The table lists the calculated degree of spin polarisation near the Fermi level and net spin moment per atom of 8 crystals that contain iron, obtained with LDA in FLEUR. The calculations use structures previously relaxed with PBE. Unlike the other columns, the mean atomic mass follows directly from the formula.

```
crystal      structure  mean atomic mass (u)  degree of spin polarisation (%)  net moment per atom (μB)
MnFeCo2Ni4        Pmm2                 57.93                             5.03                     1.298
Fe2CoNi         P4/mmm                 57.33                            76.21                     1.933
MnFeCo2           Cmm2                 57.16                            19.71                     1.756
Fe3PdN           Pm-3m                 57.59                            53.63                     1.568
Fe2CoNi2Pt3       Pmm2                109.16                            45.85                     1.275
Fe2CoPd         P4/mmm                 69.26                            60.26                     1.870
Fe2CoNi           Cmcm                 57.33                            64.68                     1.900
Fe2Pd            P-3m1                 72.70                            74.69                     1.923
```

In general, the degree of spin polarisation near the Fermi level is higher for crystals whose net spin moment per atom is larger. Compared with Fe2CoNi2Pt3, MnFeCo2Ni4 has the larger net spin moment per atom (1.298 μB against 1.275 μB), yet its degree of spin polarisation near the Fermi level is lower, at 5.03 % against 45.85 %. The degree of spin polarisation near the Fermi level ranges from 5.03 % for MnFeCo2Ni4 to 76.21 % for Fe2CoNi (P4/mmm).